### Maximum atomic spin moment and substitution energy for cobalt-doped crystals

For 14 cobalt-doped crystals, the table gives the maximum atomic spin moment and substitution energy, as calculated with r2SCAN in VASP 6.6.1.

\begin{tabular}{lrrrr}
\hline
crystal & crystal structure & defect & max. spin moment of an atom (μB) & substitution energy (eV) \\
\hline
GaInO3 & P6\_3/mmc & Co-doped, cell of 40 atoms & 3.00 & 2.974 \\
NaTiO2 & R3m & Co-doped, cell of 28 atoms & 2.06 & 2.088 \\
Sn & diamond & Co-doped, cell of 32 atoms & 1.88 & 1.869 \\
Ag & hcp & Co-doped, cell of 36 atoms & 2.02 & 1.719 \\
Hg2Pt & P4/mmm & Co-doped, cell of 24 atoms & 1.74 & 1.106 \\
ZnO & zinc blende & Co-doped, cell of 32 atoms & 2.61 & 1.083 \\
ZnS & P6\_3mc & Co-doped, cell of 32 atoms & 2.44 & 1.043 \\
BaFeO3 & P6\_3/mmc & Co-doped, cell of 30 atoms & 3.84 & 0.873 \\
Ti2PdPt9 & P4/mmm & Co-doped, cell of 24 atoms & 1.99 & 0.424 \\
Rh & fcc & Co-doped, cell of 27 atoms & 2.16 & 0.231 \\
FeSi & CsCl type & Co-doped, cell of 32 atoms & 0.91 & 0.019 \\
FeGe2 & I4/mcm & Co-doped, cell of 24 atoms & 1.96 & -0.031 \\
AlFe3 & Fm-3m & Co-doped, cell of 32 atoms & 2.65 & -0.155 \\
Mn3Al10 & P6\_3/mmc & Co-doped, cell of 26 atoms & 2.22 & -0.443 \\
\hline
\end{tabular}

The substitution energy is highest for Co-doped GaInO3 (2.974 eV) and lowest for Co-doped Mn3Al10 (−0.443 eV). There is no clear relation between the maximum atomic spin moment and the substitution energy of these crystals. The energies below are for neutral defects, with the pure elements as the source and sink of exchanged atoms.